For 7 films with (001) faces, the table gives the ionisation energy and electron affinity as calculated with rSCAN. The calculations were run in GPAW. The calculations start from structures that were relaxed earlier with PBEsol.

```
crystal	crystal structure	film	ionisation energy (eV)	electron affinity (eV)
Si(001)	diamond	21.7 Å, H-capped	4.988	4.0
ZnO(001)	rock salt	10.7 Å	5.330	4.0
Ge(001)	diamond	21.3 Å, H-capped	4.608	3.8
Al2O3(001)	C2/m	10.9 Å	6.979	3.5
LiAlO2(001)	P4_12_12	9.4 Å	6.685	2.2
CsSrBr3(001)	Pnma	8.1 Å	6.708	1.9
K2MnF4(001)	I4/mmm	19.7 Å	2.348	0.7
```

The values in the table do not show any clear tendency linking the ionisation energy with the electron affinity.